For 11 indium-doped crystals that contain arsenic, the table gives the gap between filled and empty levels, distance to the site's neighbours, change in volume per atom and substitution energy as calculated with PBEsol in VASP 6.6.1.

| crystal | crystal structure | defect | gap between filled and empty levels (eV) | mean distance to neighbours (Å) | change in volume (%) | substitution energy (eV) |
|---|---|---|---|---|---|---|
| CdSiAs2 | I-42d | In-doped, cell of 32 atoms | 0.000 | 2.6599 | 0.88 | 0.651 |
| Ga3AgAs2Se2 | P-4m2 | In-doped, cell of 32 atoms | 0.000 | 2.5990 | 1.41 | 0.241 |
| Ga3Sb2As | Imm2 | In-doped, cell of 30 atoms | 0.000 | 2.7178 | 1.41 | 0.140 |
| Li2Mg2BiAs | P-4m2 | In-doped, cell of 24 atoms | 0.000 | 3.0955 | 1.94 | 1.289 |
| AlGa2Sb2As | P2_1 | In-doped, cell of 24 atoms | 0.000 | 2.7580 | 1.68 | 0.274 |
| Ga2AsP | P3m1 | In-doped, cell of 36 atoms | 0.536 | 2.5714 | 1.28 | 0.506 |
| AlGa2As3 | Imm2 | In-doped, cell of 30 atoms | 0.818 | 2.6013 | 1.47 | 0.325 |
| Al2Ga3As2P3 | R3m | In-doped, cell of 30 atoms | 1.007 | 2.5695 | 1.55 | 0.505 |
| GaAl3As4 | P-43m | In-doped, cell of 32 atoms | 1.143 | 2.6080 | 1.30 | 0.266 |
| Al5As4P | R3m | In-doped, cell of 30 atoms | 1.205 | 2.5957 | 1.35 | 0.594 |
| Al2AsP | P3m1 | In-doped, cell of 36 atoms | 1.540 | 2.5614 | 1.12 | 0.737 |

On the whole, a larger gap between filled and empty levels goes with a smaller distance to the site's neighbours. In-doped GaAl3As4 and In-doped Ga2AsP depart from this pattern. The gap between filled and empty levels is larger for In-doped GaAl3As4 (1.143 eV) than for In-doped Ga2AsP (0.536 eV), yet the distance to the site's neighbours of In-doped GaAl3As4, at 2.6080 Å, is larger than the 2.5714 Å found for In-doped Ga2AsP.

All defects are taken as neutral. Their energies are given for atoms exchanged with the pure elements.